# Computed substitution energy and gap between filled and empty levels of tungsten-doped crystals

Here we turn to 9 tungsten-doped crystals. Their substitution energy and gap between filled and empty levels, as listed in the table, come from calculations with PBEsol performed in GPAW.

```
crystal     crystal structure                            defect  substitution energy (eV)  gap between filled and empty levels (eV)
NbAs                   I4_1md         W-doped, cell of 36 atoms                     1.465                                      0.00
K2NbBiO6                Fm-3m         W-doped, cell of 40 atoms                    -6.225                                      0.00
TaNb3As2P2                 Cm         W-doped, cell of 24 atoms                     1.288                                      0.00
ZrVF6                   Fm-3m         W-doped, cell of 32 atoms                     5.564                                      0.00
YNbO4                    P2/c         W-doped, cell of 24 atoms                     3.073                                      0.06
CaF2                 fluorite         W-doped, cell of 24 atoms                    11.278                                      0.07
NaNO2                    Imm2         W-doped, cell of 32 atoms                     2.905                                      0.10
ScTa2AlO8                Imm2         W-doped, cell of 36 atoms                     3.162                                      0.20
Mo4Te4SeS3                  –  W-doped, sheet, cell of 48 atoms                     0.419                                      1.22
```

Across these crystals, substitution energy and gap between filled and empty levels appear to vary independently of one another. Each defect is taken as neutral, and its energy is stated for atoms exchanged with the pure elements.